Films with (010) faces: electron affinity, minimum direct gap and ionisation energy

For 9 films with (010) faces, the table gives the electron affinity, minimum direct gap and ionisation energy as calculated with LDA using Quantum ESPRESSO.

```
crystal             crystal structure              film  electron affinity (eV)  minimum direct gap (eV)  ionisation energy (eV)
ZrO2(010)                      P2_1/c             7.8 Å                     1.8                    2.103                     3.9
Na2SO4(010)                      Fddd             4.8 Å                     2.0                    4.707                     6.7
LaYSc2O6(010)                      Cm             5.1 Å                     1.8                    2.920                     4.5
Si2Ge3Sn(010)                    Imm2  12.0 Å, H-capped                     3.8                    0.513                     4.3
BaZn2As2(010)                    Pnma             8.4 Å                     3.3                    0.677                     4.0
HfO2(010)                      P2_1/c             7.7 Å                     2.1                    1.879                     3.9
Sr3Ca2O5(010)                    C2/m             7.0 Å                     1.6                    2.073                     3.6
ScInN2(010)                      Pmmn             9.0 Å                     2.9                    1.964                     4.4
Mg2CdHg2Te3S2(010)                 Cm             8.7 Å                     4.3                    1.517                     5.8
```

The largest electron affinity is found for Mg2CdHg2Te3S2(010) and the smallest for Sr3Ca2O5(010), with 4.3 eV and 1.6 eV. As a rule, the minimum direct gap is smaller where the electron affinity is larger, with some exceptions. Na2SO4(010) runs against this: its electron affinity is larger than that of Sr3Ca2O5(010) (2.0 eV against 1.6 eV), yet its minimum direct gap is larger (4.707 eV against 2.073 eV). Averaged over the 5 crystals that contain oxygen, the electron affinity is 1.9 eV, against 3.6 eV for the rest.